Calculated net spin moment per atom and density of states near the Fermi level of crystals that contain titanium

This section turns to 7 crystals that contain titanium, whose net spin moment per atom and density of states near the Fermi level were computed with PBE as implemented in SIESTA 5.4.2 and are listed in the table that follows. The crystal structures used in these calculations had previously been relaxed with PBEsol.

```
crystal	structure	net moment per atom (μB)	DOS within 0.2 eV of the Fermi level (states/eV per atom)
TiVMnCo	P4mm	0.22	0.82
TiTaCu2	P4/mmm	0.05	1.09
TiNbPb2O6	P4/mmm	0.02	0.23
TiTaO4	P-4m2	0.15	0.71
TiVO4	I-4m2	0.16	0.50
TiRuBi2O6	P4/mmm	0.03	0.46
Sr2TiRuO6	P4/mmm	0.00	0.35
```

There is a general tendency for the density of states near the Fermi level to increase along with the net spin moment per atom: a larger net spin moment per atom usually goes together with a higher density of states near the Fermi level. The comparison between TiVO4 and TiTaCu2 does not fit this picture. The net spin moment per atom of TiVO4 is 0.16 μB, larger than the 0.05 μB of TiTaCu2, but the density of states near the Fermi level of TiVO4 is lower, at 0.50 states/eV per atom compared with 1.09 states/eV per atom. The largest net spin moment per atom in the table is found for TiVMnCo, namely 0.22 μB, and the smallest for Sr2TiRuO6, namely 0.00 μB.